Effective hole mass and birefringence of crystals that contain aluminium

Calculations with PBE in VASP provide the effective hole mass and birefringence of 6 crystals that contain aluminium, which are given in the table below.

| crystal | hole mass (mₑ) | birefringence, extraordinary less ordinary index |
|---|---|---|
| Al5GaP6 (P3m1) | 0.3 | -0.01 |
| Y2ScAlO6 (R-3) | 1.0 | -0.13 |
| LaScAl2O6 (R32) | 1.0 | -0.05 |
| YAlO3 (P6_3/mmc) | 1.2 | -0.04 |
| AlB5N6 (P31m) | 0.7 | 0.02 |
| LaLuAl2O6 (R32) | 0.9 | -0.04 |

Of the crystals listed, YAlO3 has the largest effective hole mass, 1.2 mₑ, and Al5GaP6 the smallest, 0.3 mₑ. As the effective hole mass increases, the birefringence mostly decreases. Not every pair follows this pattern. For YAlO3 the effective hole mass is 1.2 mₑ and for Y2ScAlO6 it is 1.0 mₑ, so YAlO3 has the larger effective hole mass, yet the birefringence of YAlO3, -0.04, is higher than the -0.13 of Y2ScAlO6.